Table of Poisson's ratio and volume per atom: crystals that contain iron

Listed below are 9 crystals that contain iron with their Poisson's ratio and volume per atom. All values were calculated with PBE, using the unnamed code.

```json
[
  {"crystal": "Al8Fe4CoNi3", "structure": "Pm-3m", "Poisson's ratio": 0.23, "volume per atom (Å³)": 11.8},
  {"crystal": "ZnFe2Co", "structure": "P4/mmm", "Poisson's ratio": 0.32, "volume per atom (Å³)": 12.0},
  {"crystal": "HfFeO3", "structure": "R-3", "Poisson's ratio": 0.42, "volume per atom (Å³)": 11.9},
  {"crystal": "FeF2", "structure": "rutile", "Poisson's ratio": 0.35, "volume per atom (Å³)": 12.5},
  {"crystal": "Al2FeCo", "structure": "Heusler", "Poisson's ratio": 0.23, "volume per atom (Å³)": 11.7},
  {"crystal": "Fe3Sn", "structure": "Fm-3m", "Poisson's ratio": 0.38, "volume per atom (Å³)": 13.6},
  {"crystal": "Na2FeCoF6", "structure": "C2/m", "Poisson's ratio": 0.33, "volume per atom (Å³)": 12.1},
  {"crystal": "FeMo", "structure": "CsCl type", "Poisson's ratio": 0.36, "volume per atom (Å³)": 13.6},
  {"crystal": "MnFeNi6", "structure": "Fm-3m", "Poisson's ratio": 0.28, "volume per atom (Å³)": 11.3}
]
```

A higher Poisson's ratio tends to go with a larger volume per atom, though not in every case. Not every pair follows the tendency. HfFeO3 has a higher Poisson's ratio than FeF2 (0.42 and 0.35), but its volume per atom is smaller (11.9 Å³ and 12.5 Å³).